Outward shift of the neighbours, maximum shift of a host atom and defect formation energy across point defects in crystals that contain sodium

For 10 point defects in crystals that contain sodium we calculated the outward shift of the neighbours, maximum shift of a host atom and defect formation energy with PBE in VASP 6.6.1, and the table collects those values.

\begin{tabular}{lrrrrr}
\hline
crystal & crystal structure & defect & mean outward shift of neighbours (Å) & max. shift of a host atom (Å) & defect formation energy (eV) \\
\hline
Na4BrCl3 & Immm & Cl vacancy (site 1 of 2), −0.75\% biaxial strain in the (100) plane, cell of 31 atoms & -0.005 & 0.1 & 4.413 \\
Na2MgPb & P6\_3/mmc & Pb vacancy, cell of 31 atoms & -0.070 & 0.1 & 1.945 \\
NaPd3O4 & Pm-3n & Na-on-Pd antisite, cell of 32 atoms & 0.128 & 0.1 & -0.301 \\
Na3ICl2 & P-3m1 & Na vacancy (next to 3 Cl and 3 I), cell of 23 atoms & 0.060 & 0.2 & 3.192 \\
NaO & P-62m & Na vacancy (site 1 of 2), cell of 35 atoms & 0.106 & 0.2 & 2.300 \\
NaS & P-62m & Na vacancy (site 2 of 2), cell of 35 atoms & 0.123 & 0.2 & 0.623 \\
Na5LiF6 & P-3m1 & Na vacancy (site 3 of 3), cell of 35 atoms & 0.149 & 0.2 & 5.856 \\
Na2Re2AsP & P4mm & Re-on-Na antisite (next to 4 As, 4 Na, 1 P and 4 Re), +3\% biaxial strain in the (001) plane, cell of 24 atoms & -0.045 & 0.5 & 2.748 \\
Ba3Na2SrLi2H12 & P-4m2 & Ba-on-Na antisite, cell of 40 atoms & 0.104 & 1.1 & 2.312 \\
NaAg3Br2Cl2 & P4mm & Cl vacancy (next to 5 Ag and 1 Na), cell of 31 atoms & -0.559 & 1.2 & 2.033 \\
\hline
\end{tabular}

The outward shift of the neighbours spans from -0.559 Å for the Cl vacancy in NaAg3Br2Cl2 up to 0.149 Å for the Na vacancy in Na5LiF6. If you try to match maximum shift of a host atom against outward shift of the neighbours, nothing systematic comes out here. The 3 crystals that contain chlorine have a mean outward shift of the neighbours of -0.168 Å, and the rest have one of 0.071 Å.

All defects here carry no charge. Their energies assume that atoms are exchanged with the pure elements.